The values in the table were obtained from rMS-RPBEl calculations in VASP and cover the lattice parameter c, density and volume per atom of 8 crystals of space group R-3m. The mean atomic mass was taken from the chemical formula and was not calculated.

| crystal | c (Å) | mean atomic mass (u) | density (g/cm³) | volume per atom (Å³) |
|---|---|---|---|---|
| Ta3Mo2 | 14.2229 | 147 | 14.5 | 16.8 |
| Ti3Co4Pt | 20.5159 | 72 | 9.4 | 12.7 |
| Ti3Mo2 | 13.8901 | 67 | 6.8 | 16.3 |
| InAgO2 | 19.0572 | 64 | 6.9 | 15.2 |
| Ti3Co4Ag | 20.5874 | 61 | 7.8 | 13.0 |
| Ti3Co4Rh | 20.5769 | 60 | 7.9 | 12.6 |
| Ti3Co4Cu | 20.1940 | 55 | 7.5 | 12.3 |
| GaAgO2 | 18.7241 | 52 | 7.0 | 12.4 |

On the whole, the mean atomic mass was higher where the volume per atom was larger, although the tendency was not strict. Against this tendency, InAgO2 had a larger volume per atom than Ti3Co4Pt (15.2 Å³ against 12.7 Å³) but a mean atomic mass that was lower (64 u against 72 u). In this set, the volume per atom was largest for Ta3Mo2, with 16.8 Å³, and smallest for Ti3Co4Cu, with 12.3 Å³. Splitting the table gave a mean volume per atom of 12.7 Å³ for the 4 crystals that contain cobalt and of 15.2 Å³ for the rest.